## Calculated band gaps of crystals of space group P4/mmm that contain oxygen

For this part of the work we calculated the band gaps of 11 crystals of space group P4/mmm that contain oxygen, using rSCAN as implemented in Quantum ESPRESSO, and the results are collected in the table below. The geometries entering these calculations come from an earlier relaxation with r2SCAN. We list the mean atomic mass only for reference, since it follows from the chemical formula and not from the calculations. Calculations of this kind do not show whether all of these crystals can actually be made, and some of them exist only on paper.

```
crystal     band gap (eV)  mean atomic mass (u)
BaSrHf2O6            3.97                  67.8
Ba3ZrHf2O9           3.83                  66.9
BaSrO4               3.01                  48.2
Ba2HfTiO6            2.80                  59.7
BaSrTi2O6            2.31                  41.7
BaSrHfTiO6           2.31                  54.7
Ca2ScNbO6            1.74                  31.4
Sr2ScNbO6            1.13                  40.9
WMoO6                0.23                  47.0
Ba2TiNbO6            0.00                  51.1
ZnCuO2               0.00                  40.2
```

On the whole, crystals with a higher mean atomic mass also tend to have a larger band gap, although the trend is not without exceptions. The comparison between Ba2TiNbO6 and Ca2ScNbO6 runs the other way. Although the mean atomic mass of Ba2TiNbO6 is higher, at 51.1 u against 31.4 u, its band gap is smaller, at 0.00 eV against 1.74 eV. Taking the mean band gap separately, we obtain 3.23 eV for the 4 crystals that contain hafnium and 1.20 eV for all others.